Exercise on crystals that contain silicon: band gaps

For this exercise we calculated the band gaps of 17 crystals that contain silicon with PBE0, using the unnamed plane-wave code, and collected the results in the table. The structures used here were not relaxed with the same method: they had been relaxed with r2SCAN beforehand. Mind that the mean atomic mass was not calculated in the same sense as the other columns: it is fixed by the chemical formula.

```
crystal                mean atomic mass (u)  band gap (eV)
Si4Sn (C2/m)                           46.2          1.304
CaMgSi2O6 (C2/c)                       21.7          7.756
Si3GeO8 (P3)                           23.7          7.477
Si4Ge (C2/m)                           37.0          1.734
Zn2SiO4 (Pbam)                         31.8          5.041
La2Ag2Si3O10 (I4/mmm)                  43.4          3.284
Li2La2Si3O10 (I4/mmm)                  31.5          5.032
Zr3SiO8 (Pmmm)                         35.8          3.595
Si3GeO8 (P321)                         23.7          7.473
CaZnSi2O6 (C2/c)                       25.8          6.916
K2La2Si3O10 (I4/mmm)                   35.3          5.056
Zn2SiGeP4 (I-4)                        44.4          2.554
Na2La2Si3O10 (I4/mmm)                  33.4          5.188
Zn2SiGeAs4 (I-4)                       66.4          2.014
HfTiSi2S8 (I-4m2)                      44.9          2.531
Zn2SiGeSb4 (I-4)                       89.8          1.278
CaCdSi2O6 (C2/c)                       30.5          6.116
```

In most cases, the crystal with the higher mean atomic mass has the smaller band gap. A counterexample is found in K2La2Si3O10 and Li2La2Si3O10: 35.3 u against 31.5 u in mean atomic mass, so K2La2Si3O10 has the higher mean atomic mass, but 5.056 eV against 5.032 eV in band gap, so its band gap is larger. Compare also Zn2SiGeP4 with Si4Ge. With 44.4 u against 37.0 u, Zn2SiGeP4 has the higher mean atomic mass, while its band gap is larger: 2.554 eV for Zn2SiGeP4 and 1.734 eV for Si4Ge.